# Band gap and electron affinity for a set of films with (11-20) faces that contain arsenic

For 11 films with (11-20) faces that contain arsenic, band gap and electron affinity were calculated with PBE using VASP. The results are given below.

```
crystal,crystal structure,film,band gap (eV),electron affinity (eV)
AlIn2As2P(11-20),P3m1,6.3 Å,0.572,4.60
AlIn4Sb3As2(11-20),R3m,6.8 Å,0.349,4.43
AlIn2AsP2(11-20),P3m1,10.4 Å,1.119,4.14
Al2Ga2Sb3As(11-20),R3m,8.7 Å,0.832,3.97
Al3In2SbAs4(11-20),R3m,8.5 Å,1.119,3.95
Ga3SbAsP(11-20),P3m1,4.1 Å,1.429,3.76
Al4AsP3(11-20),R3m,3.9 Å,2.190,3.74
Al4SbAs2P(11-20),P3m1,4.1 Å,1.837,3.72
Al3As2P(11-20),P3m1,4.0 Å,2.045,3.71
Al5SbAs3P(11-20),R3m,4.1 Å,1.881,3.70
Ga3AsPN(11-20),P3m1,3.7 Å,2.187,3.43
```

- The band gap ranges from 0.349 eV for AlIn4Sb3As2(11-20) to 2.190 eV for Al4AsP3(11-20).
- Where the band gap is larger, the electron affinity is usually smaller.
- The tendency does not hold for Al4AsP3(11-20) compared with Al5SbAs3P(11-20). With band gap values of 2.190 eV and 1.881 eV, their electron affinities are 3.74 eV and 3.70 eV, so the electron affinity of Al4AsP3(11-20) is larger.
- Mean band gap: 0.790 eV for the 4 crystals that contain indium, 1.772 eV for the remaining ones.